### Mean nearest-neighbour distance and density of crystals of space group P4/nmm

The table below gives mean nearest-neighbour distance and density for 16 crystals of space group P4/nmm, calculated with HSE06 using the unnamed plane-wave code. The mean atomic mass in the table is not a result of the calculations. It follows directly from the formula.

```
crystal  mean nearest-neighbour distance (Å)  mean atomic mass (u)  density (g/cm³)
PtRh                                  2.6659                149.00           17.274
TaNbN                                 2.2241                 95.95           12.296
TaVGe                                 2.5734                101.51           11.175
Lu2BiN                                2.4510                143.23           10.798
NiPdGe                                2.3862                 79.25            9.829
TaAlN                                 2.3253                 73.98            9.211
Lu2BiAs                               2.7908                158.46            8.690
TiTaSi                                2.5909                 85.63            8.664
Lu2BiP                                2.7356                147.47            8.509
CrWSbO                                2.3617                 93.40            7.937
WO3                                   1.8068                 57.96            6.938
Cr4AlGa                               2.4270                 50.78            6.920
ZrTiCu                                2.7244                 67.55            6.422
NiSiGe                                2.3738                 53.14            6.274
YCuSeO                                2.3732                 61.86            6.231
AlCu2                                 2.5032                 51.36            6.229
```

Across the table, a higher mean atomic mass tends to go with a higher density. Lu2BiAs and TaNbN are an example where the tendency fails: the mean atomic mass of Lu2BiAs is higher (158.46 u against 95.95 u), and still its density, 8.690 g/cm³, is lower than the 12.296 g/cm³ found for TaNbN.

The atoms of Lu2BiAs are heavier than those of TaNbN, but each takes up 30.279 Å³, against 12.959 Å³ in TaNbN. That is why Lu2BiAs has the lower density. Not every group series is regular. In Lu2BiN 10.798 g/cm³, Lu2BiP 8.509 g/cm³, Lu2BiAs 8.690 g/cm³, with one element moving down its group, the density does not rise or fall steadily.